I ran WC calculations in SIESTA for 7 films with (10-10) faces, and the table gives the mean nearest-neighbour distance, ionisation energy, minimum direct gap and surface energy that came out of them.

| crystal | crystal structure | film | mean nearest-neighbour distance (Å) | ionisation energy (eV) | minimum direct gap (eV) | surface energy (J/m²) |
|---|---|---|---|---|---|---|
| Na2LiF3(10-10) | P-3m1 | 11.0 Å | 2.07 | 6.28 | 5.351 | 0.8 |
| CdSn2Te3(10-10) | P-3m1 | 7.8 Å | 2.92 | 4.56 | 0.677 | 0.4 |
| CdSe(10-10) | wurtzite | 11.2 Å | 2.60 | 5.74 | 1.290 | 0.3 |
| HgS(10-10) | wurtzite | 7.2 Å | 2.49 | 5.53 | 1.000 | 0.3 |
| ZnS(10-10) | wurtzite | 13.1 Å | 2.30 | 5.99 | 2.486 | 0.6 |
| ZnSnF6(10-10) | R-3 | 7.6 Å | 1.96 | 7.97 | 1.731 | 0.8 |
| CdS(10-10) | P6_3mc | 10.9 Å | 2.47 | 5.89 | 1.266 | 0.5 |

Of all the crystals here, Na2LiF3(10-10) has the largest minimum direct gap (5.351 eV), while CdSn2Te3(10-10) has the smallest (0.677 eV). A larger minimum direct gap usually goes with a higher ionisation energy here. Compare Na2LiF3(10-10) with ZnSnF6(10-10). Although Na2LiF3(10-10) has the larger minimum direct gap, 5.351 eV against 1.731 eV, its ionisation energy of 6.28 eV is lower than that of ZnSnF6(10-10), 7.97 eV. Averaged over the 3 crystals that contain cadmium, the minimum direct gap is 1.078 eV, compared with 2.642 eV for the remaining crystals.